# Results for the longitudinal speed of sound and Drude plasma energy of crystals that contain tungsten

Calculations with PBEsol in VASP 6.6.1 gave the longitudinal speed of sound and Drude plasma energy for 10 crystals that contain tungsten, which are tabulated below.

| crystal | longitudinal speed of sound (km/s) | Drude plasma energy (eV) |
|---|---|---|
| TaW2 (Fmmm) | 4.863 | 7.198 |
| AgIr2W (P4/mmm) | 4.633 | 7.135 |
| TaNbW2 (Cmm2) | 4.854 | 7.100 |
| NiW3 (Cu3Au type) | 4.871 | 6.963 |
| TaW3 (Cmmm) | 5.011 | 6.697 |
| WSiC2 (P-4m2) | 6.153 | 5.727 |
| PtIrW2 (Pmm2) | 5.387 | 5.382 |
| Ti2NiW (P4/mmm) | 5.203 | 4.784 |
| HfWCN (P3m1) | 6.286 | 3.659 |
| PdW2B2 (Immm) | 5.879 | 3.647 |

Across the table, the longitudinal speed of sound mostly decreased where the Drude plasma energy increased. The comparison of WSiC2 with Ti2NiW ran counter to this: a Drude plasma energy of 5.727 eV against 4.784 eV came with a longitudinal speed of sound of 6.153 km/s against 5.203 km/s, so the longitudinal speed of sound of WSiC2 was higher.